Values of mean nearest-neighbour distance, density and density of states near the Fermi level for 8 crystals that contain gold follow. They were calculated with RPBE in SIESTA 5.4.2. Mean atomic masses follow from the formulas, not from the calculations.

```json
[
  {"crystal": "InNiAu", "structure": "P6_3/mmc", "mean nearest-neighbour distance (Å)": 2.7525, "density (g/cm³)": 11.368, "DOS within 0.2 eV of the Fermi level (states/eV per atom)": 0.605, "mean atomic mass (u)": 123},
  {"crystal": "LaAlGaAu3", "structure": "P2/m", "mean nearest-neighbour distance (Å)": 2.8309, "density (g/cm³)": 10.887, "DOS within 0.2 eV of the Fermi level (states/eV per atom)": 0.452, "mean atomic mass (u)": 138},
  {"crystal": "CrAu4", "structure": "I4/m", "mean nearest-neighbour distance (Å)": 2.9368, "density (g/cm³)": 15.251, "DOS within 0.2 eV of the Fermi level (states/eV per atom)": 0.424, "mean atomic mass (u)": 168},
  {"crystal": "Zn4GaAuOs2", "structure": "R-3m", "mean nearest-neighbour distance (Å)": 2.6682, "density (g/cm³)": 12.490, "DOS within 0.2 eV of the Fermi level (states/eV per atom)": 0.378, "mean atomic mass (u)": 114},
  {"crystal": "Hf2Au", "structure": "I4/mmm", "mean nearest-neighbour distance (Å)": 3.0053, "density (g/cm³)": 14.580, "DOS within 0.2 eV of the Fermi level (states/eV per atom)": 0.357, "mean atomic mass (u)": 185},
  {"crystal": "Li2Mg3Au", "structure": "P-3m1", "mean nearest-neighbour distance (Å)": 2.8489, "density (g/cm³)": 4.135, "DOS within 0.2 eV of the Fermi level (states/eV per atom)": 0.350, "mean atomic mass (u)": 47},
  {"crystal": "NaAuHg", "structure": "P-6m2", "mean nearest-neighbour distance (Å)": 2.9784, "density (g/cm³)": 10.223, "DOS within 0.2 eV of the Fermi level (states/eV per atom)": 0.329, "mean atomic mass (u)": 140},
  {"crystal": "LiAu", "structure": "NiAs type", "mean nearest-neighbour distance (Å)": 2.6869, "density (g/cm³)": 8.863, "DOS within 0.2 eV of the Fermi level (states/eV per atom)": 0.251, "mean atomic mass (u)": 102}
]
```

Of all entries, Hf2Au has the largest mean nearest-neighbour distance and Zn4GaAuOs2 the smallest mean nearest-neighbour distance, at 3.0053 Å and 2.6682 Å. On the whole, the mean nearest-neighbour distance is larger where the mean atomic mass is higher. Compared with Li2Mg3Au, InNiAu has the higher mean atomic mass (123 u against 47 u), yet its mean nearest-neighbour distance of 2.7525 Å is smaller than the 2.8489 Å of Li2Mg3Au.